# Change in volume per atom and distance to the site's neighbours across a set of bromine-doped crystals

Listed below are change in volume per atom and distance to the site's neighbours of 14 bromine-doped crystals. Every value was calculated with r2SCAN+D3(BJ) using the unnamed code.

| crystal | crystal structure | defect | change in volume (%) | mean distance to neighbours (Å) |
|---|---|---|---|---|
| In2S3 | R-3c | Br-doped, cell of 30 atoms | 2.82 | 2.940 |
| TiS2 | CdI2 type | Br-doped, cell of 27 atoms | 1.93 | 2.670 |
| ZrTiSe2S2 | P3m1 | Br-doped, cell of 24 atoms | 1.62 | 2.709 |
| AuSe | C2/m | Br-doped, cell of 24 atoms | 1.42 | 2.593 |
| Pt5Te2Se8 | P-3m1 | Br-doped, cell of 45 atoms | 1.16 | 2.733 |
| Ti3SeS5 | P3m1 | Br-doped, cell of 36 atoms | 1.12 | 2.645 |
| TaPt3Se4S4 | P3m1 | Br-doped, cell of 36 atoms | 0.91 | 2.840 |
| Mo2Te3Se | P3m1 | Br-doped, cell of 24 atoms | 0.80 | 2.656 |
| NbMoSeS3 | P3m1 | Br-doped, cell of 24 atoms | 0.73 | 2.621 |
| Mg2Cd3Te3Se2 | Cm | Br-doped, cell of 30 atoms | 0.43 | 2.874 |
| NbWSeS3 | Cm | Br-doped, cell of 24 atoms | -0.16 | 2.622 |
| Hf3Se5S | P3m1 | Br-doped, cell of 36 atoms | -0.21 | 2.785 |
| BiI | P-1 | Br-doped, cell of 32 atoms | -0.78 | 2.943 |
| Ga3In3Te4Se2 | Cm | Br-doped, cell of 36 atoms | -1.09 | 2.800 |

With 2.82 %, Br-doped In2S3 has the largest change in volume per atom in the table, while Br-doped Ga3In3Te4Se2 has the smallest, -1.09 %. The change in volume per atom does not follow the distance to the site's neighbours in any clear way across these crystals.